The values in the table are computed ones: the density, minimum direct gap, bulk modulus and Poisson's ratio of 16 crystals of two elements, from AM05 runs in SIESTA 5.4.2.

| crystal | structure | density (g/cm³) | minimum direct gap (eV) | bulk modulus (GPa) | Poisson's ratio |
|---|---|---|---|---|---|
| LiH | rock salt | 0.811 | 2.8 | 37 | 0.060 |
| NaH | rock salt | 1.401 | 4.5 | 22 | 0.161 |
| KH | rock salt | 1.441 | 3.3 | 13 | 0.191 |
| MgO | rock salt | 3.493 | 4.4 | 142 | 0.161 |
| SiO2 | rutile | 4.208 | 5.2 | 286 | 0.210 |
| CsI | CsCl type | 4.478 | 3.9 | 12 | 0.240 |
| CdS | wurtzite | 4.735 | 1.3 | 56 | 0.365 |
| CdSe | wurtzite | 5.470 | 0.7 | 49 | 0.361 |
| GeO2 | rutile | 5.971 | 0.9 | 209 | 0.275 |
| BSb | wurtzite | 6.058 | 1.4 | 98 | 0.159 |
| ZrO2 | P4_2/nmc | 6.103 | 4.0 | 199 | 0.323 |
| PbSe | rock salt | 8.094 | 0.4 | 50 | 0.259 |
| NbN | I4_1md | 8.318 | 0.6 | 344 | 0.204 |
| RuSi | P2_13 | 8.335 | 0.3 | 240 | 0.288 |
| WN2 | P6_3/mmc | 12.411 | 1.8 | 379 | 0.240 |
| OsSi | P2_13 | 13.670 | 0.6 | 242 | 0.327 |

Sorted from the highest bulk modulus to the lowest bulk modulus, the list starts with WN2 at 379 GPa and ends with CsI at 12 GPa. If you compare two crystals from the table, the one with the higher density usually also has the higher bulk modulus. An example that breaks the trend is PbSe, which has a higher density than SiO2 (8.094 g/cm³ and 4.208 g/cm³) but a bulk modulus that is lower (50 GPa and 286 GPa). The series LiH 37 GPa, NaH 22 GPa, KH 13 GPa replaces one element by the one below it in its group, and the bulk modulus goes down every time.